The values in the table below are the defect formation energy and maximum shift of a host atom of 7 magnesium vacancies in crystals that contain arsenic, calculated with PBE using VASP 6.6.1.

| crystal | crystal structure | defect | defect formation energy (eV) | max. shift of a host atom (Å) |
|---|---|---|---|---|
| Mg3Cu3As4 | P-43m | Mg vacancy, cell of 39 atoms | 1.129 | 1.104 |
| Mg2AsI | R3m | Mg vacancy (4-fold site), cell of 27 atoms | 1.474 | 0.340 |
| Mg6SbAs3 | Cm | Mg vacancy (site 6 of 6), cell of 29 atoms | 1.974 | 0.490 |
| CaMgAsBr | Pmm2 | Mg vacancy, cell of 31 atoms | 2.574 | 0.374 |
| MgSnAs2 | R3m | Mg vacancy, cell of 27 atoms | 2.865 | 0.470 |
| KMgAs | Pmmn | Mg vacancy, −3% biaxial strain in the (100) plane, cell of 23 atoms | 2.972 | 0.203 |
| LiMgAs | half-Heusler | Mg vacancy, cell of 47 atoms | 3.253 | 0.220 |

The Mg vacancy in Mg3Cu3As4 comes out with the largest maximum shift of a host atom in the table (1.104 Å), and the Mg vacancy in KMgAs with the smallest maximum shift of a host atom (0.203 Å). The defect formation energy tends to move opposite to the maximum shift of a host atom, in the sense that crystals whose maximum shift of a host atom is larger mostly have a lower defect formation energy. An example that does not follow the pattern is the Mg vacancy in MgSnAs2, whose maximum shift of a host atom of 0.470 Å exceeds the 0.340 Å of the Mg vacancy in Mg2AsI, while the defect formation energy of the Mg vacancy in MgSnAs2 (2.865 eV) is higher than that of the Mg vacancy in Mg2AsI (1.474 eV). Each defect is neutral, and its energy is for atoms exchanged with the pure elements.